# Crystals that contain tin: elastic constant C11 and Debye temperature

This entry collects 8 crystals that contain tin. For each one, the elastic constant C11 and Debye temperature were calculated with HSE06, and the runs were done in the unnamed code.

| crystal | C11 (GPa) | elastic Debye temperature (K) |
|---|---|---|
| InCuSn (half-Heusler) | 101 | 216.9 |
| InNiAuSn (P3m1) | 129 | 219.9 |
| InNiSn (half-Heusler) | 160 | 286.2 |
| InNiSn (I4/mmm) | 144 | 289.4 |
| Y3Mg2Sn (P-3m1) | 113 | 298.3 |
| IrSn (P6/mmm) | 320 | 321.6 |
| NiPd2Sn (P4/mmm) | 236 | 335.5 |
| Zn2SiSnO6 (R3) | 428 | 653.2 |

By and large, the Debye temperature and the elastic constant C11 rise together here: where the Debye temperature is higher, the elastic constant C11 is usually higher too. Y3Mg2Sn runs against this trend. Its Debye temperature is higher than that of InNiSn (half-Heusler) (298.3 K against 286.2 K), yet its elastic constant C11 is lower (113 GPa against 160 GPa). Of all entries, Zn2SiSnO6 has the highest Debye temperature (653.2 K) and InCuSn has the lowest Debye temperature (216.9 K). A mean Debye temperature of 253.1 K is found for the 4 crystals that contain indium, against 402.2 K for the remaining ones.